Computed effective electron mass and band gap for crystals that contain bromine

For this table we took 8 crystals that contain bromine and ran r2SCAN+rVV10 calculations in VASP to get their effective electron mass and band gap. All the crystal structures had been relaxed beforehand with PBE+D3(BJ), and those were the structures the calculations used. The mean atomic mass in the table was not a calculated result. It followed directly from the formula.

\begin{tabular}{lrrrr}
\hline
crystal & structure & electron mass (mₑ) & mean atomic mass (u) & band gap (eV) \\
\hline
MgCdBr2Cl2 & Cm & 0.40 & 61 & 3.95 \\
In2BrClO2 & Pmm2 & 0.30 & 63 & 2.60 \\
ZrPbBr2O2 & P4mm & 1.19 & 82 & 2.14 \\
Bi2I3Br3 & Cm & 0.47 & 130 & 2.59 \\
Hf2BrN2Cl & R3m & 0.90 & 83 & 2.29 \\
YTaIBr7 & P1 & 1.62 & 96 & 1.46 \\
SrPbAsBr & Pmm2 & 0.70 & 112 & 0.42 \\
AuBr & P4\_2/ncm & 0.71 & 138 & 1.75 \\
\hline
\end{tabular}

As a tendency rather than a strict rule, the crystals with the larger effective electron masses had the smaller band gaps. Take ZrPbBr2O2 and SrPbAsBr. ZrPbBr2O2 had a larger effective electron mass (1.19 mₑ vs. 0.70 mₑ) but a larger band gap (2.14 eV vs. 0.42 eV), which went against the trend. The 3 crystals that contain chlorine had a mean band gap of 2.95 eV, compared with 1.67 eV for the others. Looking down the band gap column, MgCdBr2Cl2 came out on top with 3.95 eV, while SrPbAsBr was at the other end with 0.42 eV.